## Table of Young's modulus, Debye temperature, lattice parameter a and Poisson's ratio for crystals of space group Pm

Below are 10 crystals of space group Pm with their Young's modulus, Debye temperature, lattice parameter a and Poisson's ratio. All values were calculated with GFN1-xTB using tblite 0.8.0.

| crystal | Young's modulus (GPa) | elastic Debye temperature (K) | a (Å) | Poisson's ratio |
|---|---|---|---|---|
| ScAl4Ga2InP8 | 70.5 | 349.07 | 6.54 | 0.329 |
| Ga8Sb2As3P3 | 76.0 | 285.10 | 7.12 | 0.292 |
| AlGa2In3P6 | 80.8 | 319.31 | 7.06 | 0.313 |
| Ga10SbAsP8 | 90.3 | 342.52 | 6.99 | 0.273 |
| Nb2Mo2Se5S | 98.8 | 293.40 | 6.37 | 0.247 |
| Nb2Mo2Se3S3 | 99.1 | 310.85 | 6.23 | 0.246 |
| Nb2Mo2SeS5 | 111.8 | 352.86 | 6.17 | 0.237 |
| ZrSi5N8 | 141.2 | 574.27 | 7.87 | 0.346 |
| HfSi5N8 | 147.3 | 523.45 | 7.94 | 0.349 |
| Si5SnN8 | 188.9 | 644.75 | 7.83 | 0.286 |

Crystals with a higher Young's modulus mostly have a higher Debye temperature as well. Nb2Mo2Se5S and ScAl4Ga2InP8 do not fit. The Young's modulus is higher for Nb2Mo2Se5S (98.8 GPa against 70.5 GPa), while the Debye temperature of Nb2Mo2Se5S is lower (293.40 K against 349.07 K). Nb2Mo2Se3S3 and Ga10SbAsP8 also break the trend. Nb2Mo2Se3S3 has the higher Young's modulus, 99.1 GPa against 90.3 GPa, yet its Debye temperature is lower than that of Ga10SbAsP8, 310.85 K against 342.52 K.